The following 6 crystals of space group Fddd are shown with band gap and formation energy. The calculations used LDA and were run in CP2K 2026.2. The mean atomic mass is fixed by the formula. It is not an output of the calculations.

```
crystal  mean atomic mass (u)  band gap (eV)  formation energy (eV/atom)
BiOF                       81          2.594                     -1.8455
VSi2                       36          0.000                     -0.5132
Na2SeO4                    27          3.344                     -1.4642
TiSi2                      35          0.000                     -0.6243
TiGe2                      64          0.000                     -0.4903
Na2SO4                     20          5.144                     -2.0615
```

Of these crystals, 3 contain oxygen. Their mean band gap is 3.694 eV, against 0.000 eV for the others. A higher formation energy goes with a smaller band gap in most cases here. Na2SeO4 and BiOF go against this. The formation energy of Na2SeO4 is higher, -1.4642 eV/atom against -1.8455 eV/atom. Yet its band gap is larger, 3.344 eV against 2.594 eV.